**Calculated band gaps for crystals of space group Pmm2**

For 13 crystals of space group Pmm2, the band gaps were calculated with PBE0@PBE using GPAW 26.7.0. The values are given below. Structural relaxation was done separately with PBE, and the relaxed structures were used as input. The column with the mean atomic mass is derived from the formula, not from the calculated results.

| crystal | mean atomic mass (u) | band gap (eV) |
|---|---|---|
| CaCdAsI | 88.58 | 2.368 |
| MgCd2SnSe4 | 85.46 | 2.115 |
| Zn4PTe2Br | 78.45 | 2.308 |
| SrHf2PbO6 | 74.78 | 5.463 |
| GaInAsP | 72.61 | 1.366 |
| MgCd2SnS4 | 62.01 | 2.561 |
| Na2Ag2BrCl3 | 56.00 | 4.422 |
| MgCd2SnO4 | 53.98 | 2.187 |
| CaZr2PbO6 | 52.57 | 5.376 |
| SiGe | 50.36 | 1.666 |
| LiHf2AlO6 | 48.69 | 4.612 |
| B4SbAs2P | 43.23 | 1.975 |
| LiZr2AlO6 | 31.24 | 4.633 |

The largest band gap in the table is found for SrHf2PbO6 (5.463 eV), and the smallest band gap for GaInAsP (1.366 eV). In this set of crystals, band gap and mean atomic mass do not appear to be related in any clear way. Of the crystals listed, 5 contain oxygen. Their mean band gap is 4.454 eV, against 2.348 eV for the remainder.